We ran r2SCAN calculations in VASP for 14 crystals of four elements. The table gives the resulting maximum zone-centre phonon frequency without LO shift, formation energy, effective electron mass and mean nearest-neighbour distance for each of them.

| crystal | max. phonon at Γ, no LO shift (cm⁻¹) | formation energy (eV/atom) | electron mass (mₑ) | mean nearest-neighbour distance (Å) |
|---|---|---|---|---|
| Ba2ScTaO6 (P4/mmm) | 756.89 | -3.513 | 0.63 | 2.173 |
| Sr2ZrPbO6 (Fm-3m) | 807.96 | -2.736 | 0.38 | 2.248 |
| MgGaInO4 (R3m) | 672.48 | -2.289 | 0.27 | 1.986 |
| TaPbAsO6 (P312) | 764.00 | -2.069 | 0.62 | 1.942 |
| KPb2PCl2 (P-6m2) | 246.72 | -1.075 | 0.57 | 3.019 |
| KMgScN2 (P-4m2) | 506.57 | -1.000 | 0.42 | 2.304 |
| Al3Ga2InP6 (P31m) | 426.48 | -0.597 | 0.31 | 2.379 |
| MgBeCd2Te4 (P3m1) | 454.10 | -0.588 | 0.15 | 2.683 |
| CdCu2SnS4 (I-42m) | 345.96 | -0.534 | 0.08 | 2.357 |
| Al4SbAs2P (P-42m) | 400.61 | -0.521 | 0.22 | 2.454 |
| Cs4CdAsP (R3m) | 328.67 | -0.508 | 0.30 | 3.135 |
| Al3SbAsP (Cm) | 417.16 | -0.491 | 0.33 | 2.443 |
| AlIn2SbAs2 (I-4m2) | 331.17 | -0.369 | 0.04 | 2.605 |
| Al2InBiP2 (Cm) | 433.07 | -0.357 | 0.10 | 2.457 |

Sr2ZrPbO6 has the highest maximum zone-centre phonon frequency without LO shift of all entries (807.96 cm⁻¹), while KPb2PCl2 has the lowest (246.72 cm⁻¹). The mean nearest-neighbour distance and the maximum zone-centre phonon frequency without LO shift tend to move in opposite directions: where the mean nearest-neighbour distance is larger, the maximum zone-centre phonon frequency without LO shift is usually lower. MgBeCd2Te4 and CdCu2SnS4 go against this tendency. With a mean nearest-neighbour distance of 2.683 Å, MgBeCd2Te4 is above CdCu2SnS4 (2.357 Å), while the maximum zone-centre phonon frequency without LO shift of MgBeCd2Te4, 454.10 cm⁻¹, is higher than that of CdCu2SnS4, 345.96 cm⁻¹. If you take only the 4 crystals that contain oxygen, the mean maximum zone-centre phonon frequency without LO shift is 750.33 cm⁻¹, compared with 389.05 cm⁻¹ for the rest.